**Crystals that contain oxygen: net spin moment per atom and degree of spin polarisation near the Fermi level**

Consider 13 crystals that contain oxygen. For each of them, net spin moment per atom and degree of spin polarisation near the Fermi level were calculated with r2SCAN, using VASP 6.6.1, and the results are collected in the table. Before these calculations, all structures were relaxed with a different method, PBE.

| crystal | structure | net moment per atom (μB) | degree of spin polarisation (%) |
|---|---|---|---|
| TiFeO3 | R-3 | 0.800 | 100.00 |
| TiAl3O6 | R3 | 0.100 | 100.00 |
| LuFeCoO4 | R3m | 1.143 | 99.99 |
| ZrFePb2O6 | Fm-3m | 0.200 | 99.99 |
| Be3CuO4 | Amm2 | 0.125 | 99.91 |
| CrCd2O4 | I4/mmm | 0.286 | 99.53 |
| La2AlRuO6 | C2/m | 0.100 | 99.41 |
| KHf2TiO6 | Fm-3m | 0.098 | 92.36 |
| Sr2RuSnO6 | P4/mmm | 0.206 | 87.47 |
| Ba2NbFeO6 | Amm2 | 0.472 | 62.82 |
| SrCaNbFeO6 | F-43m | 0.188 | 52.48 |
| FeRuSb2O6 | Pmm2 | 0.464 | 27.07 |
| BaSrRuPbO6 | I-4 | 0.246 | 5.15 |

Splitting the table helps. For the 3 crystals that contain strontium, the mean degree of spin polarisation near the Fermi level is 48.37 %, and for the remaining ones it is 88.11 %. For this set, knowing net spin moment per atom tells us little about degree of spin polarisation near the Fermi level.